All elastic constant C33, Young's modulus and elastic constant C44 values in the following table come from PBE+D3 calculations in SIESTA. The table covers 12 crystals that contain zinc.

| crystal | structure | C33 (GPa) | Young's modulus (GPa) | C44 (GPa) |
|---|---|---|---|---|
| ZnGeAs2 | I-42d | 103.7 | 96.70 | 50.5 |
| ZnO | wurtzite | 242.2 | 89.76 | 29.9 |
| MgZnPF | P-6m2 | 165.7 | 85.64 | 26.2 |
| ZnSnAs2 | I-42d | 90.8 | 81.72 | 43.0 |
| Zn3CdO4 | P3m1 | 197.3 | 81.39 | 25.0 |
| ZnCu2GeSe4 | I-42m | 85.8 | 62.00 | 35.2 |
| ZnCu2GeTe4 | I-42m | 80.1 | 58.85 | 29.7 |
| Zn3CdSe4 | P3m1 | 112.6 | 54.60 | 17.0 |
| Zn2TeSe | P3m1 | 97.6 | 54.52 | 17.5 |
| ZnCdSeS | P3m1 | 120.2 | 52.04 | 16.2 |
| MgZnSe2 | R3m | 95.0 | 52.01 | 15.6 |
| Ba2ZnHgO4 | P4/mmm | 79.7 | 44.12 | 3.1 |

The elastic constant C44 ranges from 3.1 GPa for Ba2ZnHgO4 up to 50.5 GPa for ZnGeAs2. Crystals with a higher elastic constant C44 mostly have a higher Young's modulus as well. Compare ZnCu2GeSe4 with MgZnPF: with elastic constant C44 values of 35.2 GPa and 26.2 GPa, the elastic constant C44 of ZnCu2GeSe4 is higher. Its Young's modulus, however, is lower, at 62.00 GPa against 85.64 GPa. With elastic constant C44 values of 29.9 GPa and 29.7 GPa, ZnO and ZnCu2GeTe4 are hard to tell apart by elastic constant C44. Their Young's modulus separates them clearly, 89.76 GPa against 58.85 GPa.